## Young's modulus and volume per atom of crystals of space group R3 that contain germanium from calculation

For this numerical experiment the Young's modulus and volume per atom of 9 crystals of space group R3 that contain germanium were calculated with PET-OMAD-S, using UPET, and the results are collected in the following table. It should be kept in mind that such calculations cannot tell whether each of these crystals can be made, and several are known only on paper.

```
crystal        Young's modulus (GPa)  volume per atom (Å³)
Ca3Ga3GeSn2H3                     68                  18.6
Ca3Ga3Ge2SnH3                     77                  17.8
Mg2Ge2N3Cl3                       86                  15.1
Ni4Si3Ge                          99                  11.5
Ge3Sn3N8                         137                  13.1
Ru3MoGe4                         225                  14.3
RuMo3Ge4                         250                  14.8
Mg2SiGeO6                        270                   9.3
Si3Ge3N8                         296                  10.4
```

Of all the crystals listed, Si3Ge3N8 shows the highest Young's modulus (296 GPa) and Ca3Ga3GeSn2H3 the lowest (68 GPa). As a rule, though not without exceptions, the crystals with a higher Young's modulus are those with a smaller volume per atom. An exception to the trend appears when RuMo3Ge4 is compared with Ni4Si3Ge. The Young's modulus of RuMo3Ge4, 250 GPa, is higher than that of Ni4Si3Ge, 99 GPa, and still its volume per atom is larger, 14.8 Å³ against 11.5 Å³. The 3 crystals that contain tin have a mean Young's modulus of 94 GPa, while the remaining crystals average 204 GPa.